## Computed lattice parameter a and density for crystals of space group P-6

We calculate lattice parameter a and density for 16 crystals of space group P-6 with PBE, running the unnamed code, and list the results below. We take the mean atomic mass from the formula, not from the calculations. PBE usually gives volumes slightly larger than measured, and so densities slightly too low.

| crystal | mean atomic mass (u) | a (Å) | density (g/cm³) |
|---|---|---|---|
| Sc3V3N8 | 28.55 | 8.464 | 3.23 |
| V3Al3N8 | 24.70 | 8.081 | 3.23 |
| BaSr3H6Se12N2 | 57.58 | 8.465 | 4.14 |
| Ba3SrH6Se12N2 | 61.72 | 8.603 | 4.20 |
| LuSc7Te | 68.58 | 8.544 | 4.58 |
| CaHgGeSe3 | 91.70 | 7.134 | 4.68 |
| CaCdGeSe3 | 77.01 | 7.037 | 4.71 |
| V3In3N8 | 43.52 | 8.663 | 4.74 |
| Ti6GaSiB | 43.98 | 6.873 | 4.85 |
| La3Mg3GaTl2 | 107.57 | 7.771 | 6.42 |
| Mn3Ni3AsP2 | 53.08 | 5.958 | 7.39 |
| Mn3Ni3SbP2 | 58.29 | 6.124 | 7.60 |
| Zr3V2Ru3Si | 78.54 | 6.566 | 7.85 |
| GaNi6SnP | 63.51 | 6.380 | 8.34 |
| Mn3Ni3BiP2 | 67.98 | 6.201 | 8.35 |
| La3Ga2TlPd3 | 119.98 | 7.483 | 8.50 |

- V3In3N8 has the largest lattice parameter a in the table, at 8.663 Å, and Mn3Ni3AsP2 the smallest, at 5.958 Å.
- The density and the lattice parameter a tend to move in opposite directions: a higher density usually comes with a smaller lattice parameter a.
- V3In3N8 and V3Al3N8 do not fit the tendency. With the higher density (4.74 g/cm³ against 3.23 g/cm³), V3In3N8 still has the larger lattice parameter a (8.663 Å against 8.081 Å).
- CaHgGeSe3 and V3In3N8 have nearly the same density (4.68 g/cm³ and 4.74 g/cm³), but their lattice parameter a differs clearly: 7.134 Å against 8.663 Å.